# Mean nearest-neighbour distance, minimum direct gap, effective electron mass and density of crystals that contain gallium

The table below lists the mean nearest-neighbour distance, minimum direct gap, effective electron mass and density of 13 crystals that contain gallium, as calculated with LDA in GPAW 26.7.0.

| crystal | mean nearest-neighbour distance (Å) | minimum direct gap (eV) | electron mass (mₑ) | density (g/cm³) |
|---|---|---|---|---|
| GaPO4 (I-4) | 1.59 | 4.900 | 0.553 | 3.2 |
| Mg2GaAgS4 (I-42m) | 2.34 | 2.041 | 0.208 | 3.5 |
| GaWBiO6 (P312) | 1.96 | 1.529 | 0.641 | 8.3 |
| GaAl3N4 (P-43m) | 1.89 | 3.403 | 0.428 | 4.0 |
| GaBAsN (P-6m2) | 1.90 | 0.767 | 0.287 | 4.5 |
| Ga4AsP3 (P-43m) | 2.37 | 1.177 | 0.269 | 4.5 |
| Ga2HgSe4 (I-4) | 2.44 | 0.903 | 0.096 | 6.4 |
| AlGa2In2As5 (Cm) | 2.47 | 0.316 | 0.025 | 5.3 |
| ZnGa2Se4 (I-4) | 2.41 | 1.425 | 0.123 | 5.4 |
| ScGaAsP (R3m) | 2.43 | 1.252 | 0.531 | 3.9 |
| ScGaN2 (P3m1) | 1.99 | 2.388 | 0.226 | 4.7 |
| AlGa3O6 (R3) | 1.91 | 3.572 | 0.281 | 5.9 |
| GaIn3Se3S (P3m1) | 2.54 | 0.353 | 0.072 | 5.5 |

Taken as a whole, the data suggest that a larger mean nearest-neighbour distance is usually accompanied by a smaller effective electron mass. An exception is ScGaAsP compared with ScGaN2: its mean nearest-neighbour distance is larger, 2.43 Å against 1.99 Å, yet its effective electron mass, 0.531 mₑ, is larger than the 0.226 mₑ of ScGaN2. Another case of this kind concerns GaWBiO6 and GaAl3N4. The mean nearest-neighbour distance of GaWBiO6 is larger, at 1.96 Å as opposed to 1.89 Å, while its effective electron mass is larger, with 0.641 mₑ for GaWBiO6 and 0.428 mₑ for GaAl3N4. At the upper end of the effective electron mass values stands GaWBiO6, with 0.641 mₑ. At the lower end stands AlGa2In2As5, with 0.025 mₑ. LDA usually gives volumes slightly smaller than measured ones, and hence densities that are slightly too high.